Calculated values for point defects in crystals that contain sulfur, maximum gap near the Fermi level and maximum atomic spin moment

The following table gives calculated maximum gap near the Fermi level and maximum atomic spin moment for 11 point defects in crystals that contain sulfur. The calculations used LDA and were carried out in CP2K 2026.2. Before these calculations, all structures had been relaxed with r2SCAN.

| crystal | crystal structure | defect | max. gap near the Fermi level (eV) | max. spin moment of an atom (μB) |
|---|---|---|---|---|
| MnS | R-3m | H interstitial, cell of 29 atoms | 0.7 | 4.5 |
| In2S3 | R-3c | Ti-doped, cell of 40 atoms | 0.4 | 0.8 |
| KS | P-62m | P-doped, cell of 36 atoms | 0.6 | 0.7 |
| MoSeS | – | 12.5% Cl, sheet | 1.1 | 0.6 |
| MgCdS2 | P3m1 | As-doped, cell of 36 atoms | 1.1 | 0.5 |
| LaGaS2O | Pbcm | As-doped, cell of 40 atoms | 1.5 | 0.5 |
| GeSnSeS3 | P1 | Cl-doped, cell of 36 atoms | 0.7 | 0.4 |
| PbSb2S3O3 | Cm | Sb vacancy, cell of 26 atoms | 0.5 | 0.4 |
| Ga2TeS2 | I4_1md | Sn-doped, cell of 30 atoms | 0.7 | 0.4 |
| GeS2 | Fdd2 | Bi-doped, cell of 36 atoms | 1.4 | 0.3 |
| Pb5Se2S3 | R-3m | Pb vacancy (site 2 of 3), cell of 29 atoms | 0.5 | 0.0 |

Knowing the maximum atomic spin moment of a crystal in this set does not tell you much about its maximum gap near the Fermi level. The largest maximum gap near the Fermi level in the table belongs to As-doped LaGaS2O, and the smallest maximum gap near the Fermi level belongs to Ti-doped In2S3.